Calculated minimum optical phonon frequency, mean nearest-neighbour distance and maximum zone-centre phonon frequency without LO shift for crystals that contain niobium

What follows is a table of minimum optical phonon frequency, mean nearest-neighbour distance and maximum zone-centre phonon frequency without LO shift for 8 crystals that contain niobium, all of it calculated with PBEsol in the unnamed plane-wave code.

| crystal | structure | min. optical phonon at Γ (cm⁻¹) | mean nearest-neighbour distance (Å) | max. phonon at Γ, no LO shift (cm⁻¹) |
|---|---|---|---|---|
| LaMg2NbO6 | Fm-3m | -297 | 2.2002 | 872.1 |
| NbGa3 | I4/mmm | 89 | 2.6682 | 250.3 |
| NbPt8 | I4/mmm | 92 | 2.7377 | 200.0 |
| NbMnC | Pnc2 | 98 | 2.0457 | 820.0 |
| HfNb2C3 | P-3m1 | 129 | 2.2411 | 633.9 |
| Nb6As5P | P-62m | 133 | 2.5751 | 346.9 |
| TiNbMoC2 | R3m | 152 | 2.1167 | 641.0 |
| NbRh3 | Cu3Au type | 155 | 2.7190 | 220.3 |

I see a general tendency for the mean nearest-neighbour distance to be smaller when the maximum zone-centre phonon frequency without LO shift is higher. It is a tendency, not a law. The tendency does not hold for LaMg2NbO6 compared with NbMnC. Although the maximum zone-centre phonon frequency without LO shift of LaMg2NbO6 is higher (872.1 cm⁻¹ against 820.0 cm⁻¹), its mean nearest-neighbour distance, 2.2002 Å, is larger than the 2.0457 Å of NbMnC. The 3 crystals that contain carbon have a mean maximum zone-centre phonon frequency without LO shift of 698.3 cm⁻¹, the others one of 377.9 cm⁻¹.

A word on reading the table: negative entries are really imaginary frequencies, and any such entry means the crystal is not stable in this arrangement.